Below are density of states near the Fermi level and Young's modulus of 11 crystals of two elements. All values were calculated with optB88-vdW in SIESTA 5.4.2.

```
crystal   structure  DOS within 0.2 eV of the Fermi level (states/eV per atom)  Young's modulus (GPa)
LiMg      CsCl type                                                      0.414                  48.47
FeCl2          R-3m                                                      0.879                  38.01
ScS       rock salt                                                      0.543                 145.93
TiS2         P6_3mc                                                      0.131                  59.25
MnNi3    Cu3Au type                                                      1.080                 240.24
IrPb         P6/mmm                                                      0.461                 115.03
Na2Zn        I4/mcm                                                      0.369                  31.51
NiSi           Pmmn                                                      0.303                 144.53
ZrN       rock salt                                                      0.342                 362.17
PtSi         P4/nmm                                                      0.182                 178.40
TiN       rock salt                                                      0.429                 469.35
```

Density of states near the Fermi level is highest for MnNi3 (1.080 states/eV per atom) and lowest for TiS2 (0.131 states/eV per atom). Sorting by density of states near the Fermi level gives no clear trend in Young's modulus.